The following maximum gap near the Fermi level and maximum shift of a host atom of 10 point defects in crystals that contain oxygen come from calculations I ran in VASP with PBEsol.

| crystal | crystal structure | defect | max. gap near the Fermi level (eV) | max. shift of a host atom (Å) |
|---|---|---|---|---|
| AlGaIn2O6 | R3 | O vacancy (site 2 of 2), cell of 39 atoms | 1.5 | 0.4 |
| InGaZnO4 | R3m | O vacancy (next to 1 Ga and 3 Zn), cell of 27 atoms | 0.6 | 0.2 |
| WO3 | Cmmm | O vacancy (site 2 of 2), +0.75% biaxial strain in the (110) plane, cell of 31 atoms | 0.5 | 0.2 |
| LaYO3 | P3m1 | La vacancy, +2% biaxial strain in the (0001) plane, cell of 29 atoms | 4.0 | 0.6 |
| SiO2 | P3_121 | O vacancy, cell of 26 atoms | 5.4 | 0.7 |
| Li8TiO6 | P6_3cm | O vacancy (next to 4 Li and 1 Ti), cell of 29 atoms | 2.0 | 0.1 |
| CdBiClO2 | – | Bi vacancy, sheet, cell of 19 atoms | 2.2 | 2.2 |
| LaIO | P4/nmm | O vacancy, cell of 23 atoms | 2.4 | 0.1 |
| Ta2O5 | Cmmm | H interstitial, cell of 29 atoms | 2.3 | 0.4 |
| Li2NbSbO6 | R-3 | Nb-on-Sb antisite, cell of 40 atoms | 2.8 | 0.0 |

There is no evident tendency linking maximum shift of a host atom and maximum gap near the Fermi level among these entries. Of all entries, the O vacancy in SiO2 shows the largest maximum gap near the Fermi level (5.4 eV) and the O vacancy in WO3 the smallest (0.5 eV).